# Work function and density of states near the Fermi level in films that contain germanium

For 12 films that contain germanium, the table gives the work function and density of states near the Fermi level as calculated with PBEsol in SIESTA. PBE supplies the relaxed structures on which these calculations rest.

| crystal | crystal structure | film | work function (eV) | DOS within 0.2 eV of the Fermi level (states/eV per atom) |
|---|---|---|---|---|
| NiPtGe2(010) | – | 11 Å, Ge at the surface | 4.60 | 0.37 |
| WGe2(100) | I4/mmm | 8.4 Å | 4.57 | 0.53 |
| LaMn2Ge2(101) | I4/mmm | 3.8 Å | 4.41 | 0.92 |
| NbNi2Ge(100) | Pmmn | 8.0 Å | 4.32 | 1.03 |
| PdPtSiGe(100) | Pmn2_1 | 3.6 Å | 4.79 | 0.61 |
| Si6GeC(010) | Cm | 7.4 Å | 4.82 | 0.20 |
| Ni2Pt2SiGe3(010) | – | 11 Å, Si at the surface | 4.77 | 0.41 |
| Pt4SiGe(010) | C2/m | 4.0 Å | 5.19 | 0.51 |
| NiGe(010) | Pmmn | 8.4 Å | 4.54 | 0.36 |
| CoGe(100) | C2/m | 11.6 Å | 4.28 | 0.76 |
| W2MoSi3Ge3(010) | Cm | 7.0 Å | 4.33 | 0.71 |
| MoGe2(010) | Pnma | 5.2 Å | 4.52 | 0.52 |

Of all entries, Pt4SiGe(010) shows the largest work function (5.19 eV), while CoGe(100) shows the smallest work function (4.28 eV). On the whole, the crystals with the higher density of states near the Fermi level have the smaller work function. The tendency fails for PdPtSiGe(100) against NiGe(010): the density of states near the Fermi level of PdPtSiGe(100) is higher (0.61 states/eV per atom versus 0.36 states/eV per atom), and still its work function is larger (4.79 eV versus 4.54 eV). Another exception appears when we compare Pt4SiGe(010) with NiPtGe2(010). Although Pt4SiGe(010) shows the higher density of states near the Fermi level (0.51 states/eV per atom against 0.37 states/eV per atom for NiPtGe2(010)), its work function is larger, with 5.19 eV against 4.60 eV. If we take the 4 crystals that contain platinum, their work function averages 4.84 eV. The rest average 4.47 eV.